Computed Poisson's ratio and effective hole mass for crystals of four elements

For 20 crystals of four elements, we calculated the Poisson's ratio and effective hole mass. The calculations used PBEsol and were carried out in the unnamed code. A calculation does not prove that a crystal can be made. Some of the crystals here exist only on paper.

```
crystal               Poisson's ratio  hole mass (mₑ)
Mg2SiGeN4 (P2_1)                 0.26           1.600
Sr2HfGeO6 (Fm-3m)                0.25           1.155
Ca2SiGeO6 (Fm-3m)                0.23           0.881
Ti2Pt2SiGe (P-4m2)               0.32           0.698
Mg2Zn3CdO6 (P31m)                0.37           0.630
GaPSe2S2 (C2)                    0.22           0.622
TiSnPb2O6 (Fm-3m)                0.38           0.530
Mg2Zn3SeS4 (R3m)                 0.33           0.417
Mg2GaAgSe4 (I-42m)               0.36           0.409
Al3GaIn2P6 (P31m)                0.28           0.301
CdPb3Te2Se2 (R3m)                0.32           0.267
Al3GaIn2P6 (Cm)                  0.28           0.257
AlB5As2P4 (Cm)                   0.18           0.251
ZnCu2GeS4 (I-42m)                0.32           0.249
BeAl2SiAs4 (I-42m)               0.24           0.235
Rb2Au2IBr5 (P1)                  0.35           0.224
SrCaZn4P4 (C2/m)                 0.24           0.213
MgGeAsP (I2_12_12_1)             0.31           0.209
MgSnAsP (I2_12_12_1)             0.31           0.196
Be2GeSnAs4 (I-4)                 0.23           0.161
```

The Poisson's ratio and the effective hole mass do not follow each other in any obvious way. The mean effective hole mass comes to 0.854 mₑ for the 4 crystals that contain silicon. It comes to 0.381 mₑ for all the others.